The mean nearest-neighbour distance, band gap and lattice parameter c of crystals of space group P-31m

Each of the 11 crystals of space group P-31m in the table has its mean nearest-neighbour distance, band gap and lattice parameter c from a calculation with r2SCAN+D3(BJ), run in VASP 6.6.1.

\begin{tabular}{lrrr}
\hline
crystal & mean nearest-neighbour distance (Å) & band gap (eV) & c (Å) \\
\hline
SiBiTe3 & 2.607 & 1.0 & 7.3118 \\
SrBi2S6 & 2.658 & 0.2 & 6.4775 \\
AlPbTe3 & 2.829 & 0.0 & 6.6273 \\
Ti2SnS6 & 2.452 & 0.3 & 5.7824 \\
TiSn2S6 & 2.488 & 0.3 & 5.8693 \\
HfNb2Te6 & 2.815 & 0.0 & 6.7986 \\
MgCd2Cl6 & 2.539 & 4.4 & 5.8180 \\
AlGeTe3 & 2.590 & 1.4 & 7.1613 \\
HfPt2S6 & 2.416 & 1.3 & 5.8885 \\
CaAs2O6 & 1.893 & 4.5 & 5.0633 \\
ZrHf2S6 & 2.538 & 1.3 & 5.8556 \\
\hline
\end{tabular}

Crystals with a larger lattice parameter c mostly have a larger mean nearest-neighbour distance as well. SiBiTe3 and AlPbTe3 go against the tendency. With 7.3118 Å against 6.6273 Å, the lattice parameter c of SiBiTe3 is larger, while its mean nearest-neighbour distance, 2.607 Å, is smaller than that of AlPbTe3, 2.829 Å. The largest lattice parameter c belongs to SiBiTe3 (7.3118 Å), the smallest lattice parameter c to CaAs2O6 (5.0633 Å). Among the 4 crystals that contain tellurium, the mean lattice parameter c is 6.9748 Å. The other crystals give a mean of 5.8221 Å.